**Films that contain lanthanum: work function and mean nearest-neighbour distance**

Let's look at 8 films that contain lanthanum. We use the unnamed code with PBEsol to calculate their work function and mean nearest-neighbour distance, and the table sums them up.

| crystal | crystal structure | film | work function (eV) | mean nearest-neighbour distance (Å) |
|---|---|---|---|---|
| LaAs(001) | rock salt | 12.2 Å | 3.7 | 3.0004 |
| LaMg2Zn2(100) | I4/mmm | 8.6 Å | 3.4 | 2.7167 |
| LaAg2(110) | Imma | 4.0 Å | 3.1 | 2.8604 |
| Ac3La(111) | – | 9 Å, Ac at the surface | 3.1 | 3.7314 |
| La2CdPd2(101) | P4/mbm | 5.3 Å | 2.9 | 2.7610 |
| LaInO(100) | P4/nmm | 6.1 Å | 2.9 | 2.5258 |
| LaInCu2(110) | Heusler | 4.8 Å | 2.8 | 2.6889 |
| SrLa(11-20) | WC type | 7.7 Å | 2.7 | 3.5346 |

Work function goes up and down with no clear relation to mean nearest-neighbour distance in these crystals.